# Density, density of states near the Fermi level and Young's modulus of crystals of space group Pm-3m

Below you find the density, density of states near the Fermi level and Young's modulus of 11 crystals of space group Pm-3m. None of these values were measured. They were calculated with LDA in VASP 6.6.1.

```
crystal  density (g/cm³)  DOS within 0.2 eV of the Fermi level (states/eV per atom)  Young's modulus (GPa)
LaSc3B             4.428                                                        1.4                     71
Sc3InN             5.231                                                        0.4                    225
Ti4C3N             5.246                                                        0.2                    521
Ge                 6.430                                                        0.5                     75
Sn                 7.245                                                        0.5                     46
Ga3InN4            7.806                                                        0.1                    337
YIn3N4             7.946                                                        0.1                    276
ScAg3C             8.193                                                        0.8                    108
YAg3C              8.609                                                        0.7                     77
InBi3N4           10.795                                                        0.2                    188
HfAg3C            11.107                                                        0.9                     74
```

The Young's modulus is highest for Ti4C3N. Its value is 521 GPa. The Young's modulus is lowest for Sn. Its value is 46 GPa. Now compare the Young's modulus with the density of states near the Fermi level. Crystals with a higher Young's modulus mostly have a lower density of states near the Fermi level. This is a tendency, not a strict rule. Not every crystal follows this trend. Compare ScAg3C with Sn. ScAg3C has the higher Young's modulus of the two, 108 GPa against 46 GPa. Yet its density of states near the Fermi level is higher, 0.8 states/eV per atom against 0.5 states/eV per atom.